**Computed values for crystals of space group Fmm2: Poisson's ratio and longitudinal speed of sound**

The following table contains the Poisson's ratio and longitudinal speed of sound of 8 crystals of space group Fmm2. None of the values are measured. They were obtained from calculations with PET-OMat-S in UPET 0.3.1.

```
crystal     Poisson's ratio  longitudinal speed of sound (km/s)
TiTaAl9W               0.22                                6.49
Al2B2P3N               0.24                                9.37
Mg6SbAs2P              0.25                                5.11
ZrTa3Si2               0.26                                5.35
HfTa3Si2               0.26                                5.04
TiTa3Si2               0.27                                5.46
VPdPt                  0.31                                4.93
Cs2Ag2IBr5             0.34                                1.89
```

- A higher Poisson's ratio usually goes together with a lower longitudinal speed of sound in this table.
- The comparison of TiTa3Si2 with Mg6SbAs2P runs against this pattern. Although TiTa3Si2 has a higher Poisson's ratio (0.27 versus 0.25), its longitudinal speed of sound of 5.46 km/s is higher than that of Mg6SbAs2P (5.11 km/s).
- The values of Poisson's ratio span the interval between TiTaAl9W, at 0.22, and Cs2Ag2IBr5, at 0.34.